This table lists the minimum direct gaps of 8 crystals that contain magnesium, as calculated with PBE in SIESTA. Before these calculations, all structures were relaxed with PBEsol. The mean atomic mass is not a calculated result but follows from the formula.

| crystal | minimum direct gap (eV) | mean atomic mass (u) |
|---|---|---|
| MgCd4Se5 (I-4m2) | 1.081 | 86.9 |
| MgCdS2 (R3m) | 2.002 | 50.2 |
| MgTaNbO6 (P-42_1m) | 2.400 | 43.8 |
| Mg2Pd3O8 (P6_3mc) | 0.791 | 38.1 |
| CaMgGe2O6 (R-3) | 4.059 | 30.6 |
| MgZnO2 (R-3m) | 3.046 | 30.4 |
| Mg3ZnF8 (Cmmm) | 6.141 | 24.2 |
| Mg2TiSiO6 (R3) | 3.532 | 22.1 |

- Crystals with a larger minimum direct gap mostly have a lower mean atomic mass.
- Compared with Mg2Pd3O8, MgCdS2 has the larger minimum direct gap (2.002 eV against 0.791 eV), yet its mean atomic mass, at 50.2 u against 38.1 u, is higher.
- Minimum direct gap ranges from 0.791 eV for Mg2Pd3O8 to 6.141 eV for Mg3ZnF8.